What follows is a table of 11 elemental crystals. The volume per atom and density given for each were calculated in the unnamed plane-wave code with PBE.

| crystal | volume per atom (Å³) | density (g/cm³) |
|---|---|---|
| K (Immm) | 73.6 | 0.88 |
| O (P2/c) | 10.9 | 2.44 |
| Br (diamond) | 42.9 | 3.09 |
| Be (Pm-3) | 8.7 | 1.72 |
| Tl (fcc) | 31.1 | 10.92 |
| Nb (Pm-3n) | 18.6 | 8.31 |
| Cu (Ia-3) | 16.0 | 6.60 |
| S (bcc) | 15.8 | 3.38 |
| Os (R-3m) | 14.3 | 22.04 |
| Pt (I4_1/amd) | 17.2 | 18.89 |
| Br (Pmmm) | 44.0 | 3.02 |

The highest density in the table belongs to Os (22.04 g/cm³), the lowest to K (0.88 g/cm³). One looks in vain here for a clear link between the volume per atom and the density. The mean atomic mass divided by the volume per atom gives the density. A factor of 1.6605 converts this from u per Å³ to g/cm³.